## Summary: maximum atomic spin moment, density of states near the Fermi level and work function of films with (001) faces

For 8 films with (001) faces I computed the maximum atomic spin moment, density of states near the Fermi level and work function with PBE in VASP 6.6.1. The table gives the results. The calculations start from structures previously relaxed with PBEsol.

| crystal | crystal structure | film | max. spin moment of an atom (μB) | DOS within 0.2 eV of the Fermi level (states/eV per atom) | work function (eV) |
|---|---|---|---|---|---|
| Ni(001) | fcc | 12.1 Å | 0.7 | 1.63 | 4.939 |
| Co3Rh(001) | – | 14 Å, Rh at the surface | 1.6 | 1.42 | 5.042 |
| CoCu(001) | P2/m | 6.1 Å | 1.7 | 1.00 | 4.871 |
| FeCo2Pt(001) | – | 9 Å, Fe at the surface | 2.9 | 0.95 | 4.752 |
| Y4CrNi3(001) | – | 11 Å, Cr at the surface | 3.7 | 0.92 | 3.218 |
| FeB(001) | Pnma | 5.9 Å | 2.0 | 0.61 | 4.695 |
| MnSi(001) | P2_13 | 6.7 Å | 2.7 | 0.58 | 4.277 |
| MgMnS2(001) | – | 10 Å, Mn at the surface | 4.3 | 0.11 | 4.091 |

The maximum atomic spin moment and the work function tend to run against each other: a larger maximum atomic spin moment mostly comes with a smaller work function. Co3Rh(001) and Ni(001) go against this. Co3Rh(001) has the larger maximum atomic spin moment of the two (1.6 μB against 0.7 μB), but its work function of 5.042 eV is larger than the 4.939 eV of Ni(001). The maximum atomic spin moment ranges from 0.7 μB for Ni(001) to 4.3 μB for MgMnS2(001).